The table below lists the density of states near the Fermi level, net spin moment per atom and degree of spin polarisation near the Fermi level of 8 crystals of four elements, all calculated with PBE in SIESTA 5.4.2. Before these calculations, the crystal structures were relaxed with PBEsol.

```
crystal	structure	DOS within 0.2 eV of the Fermi level (states/eV per atom)	net moment per atom (μB)	degree of spin polarisation (%)
LaCoPtSi2	I-4m2	0.6	0.203	15.7
Ca2MnFeSi2	P-4m2	0.6	0.540	16.0
VNiSiGe	Pmn2_1	0.4	0.233	19.2
MnFeCoNi5	Pmmm	0.7	1.300	24.2
ZrTi2PbO6	P4/mmm	0.5	0.115	34.8
Cu2HgSnO4	I-42m	0.5	0.033	39.6
Sc2CoNiO6	P4mm	0.3	0.120	44.1
Ti4FeCoIr2	R-3m	0.6	0.284	48.9
```

The table spans net spin moment per atom values from 0.033 μB for Cu2HgSnO4 up to 1.300 μB for MnFeCoNi5. There is a general tendency for the net spin moment per atom to be larger in crystals whose density of states near the Fermi level is higher. Exceptions exist. For Cu2HgSnO4, the density of states near the Fermi level is 0.5 states/eV per atom and the net spin moment per atom 0.033 μB, for Sc2CoNiO6 they are 0.3 states/eV per atom and 0.120 μB, so the density of states near the Fermi level of Cu2HgSnO4 is higher while its net spin moment per atom is smaller. On average, the net spin moment per atom is 0.708 μB for the 3 crystals that contain iron, and 0.141 μB for the others.

Whether every one of these crystals can be synthesised is not something these calculations answer, and a few are purely hypothetical.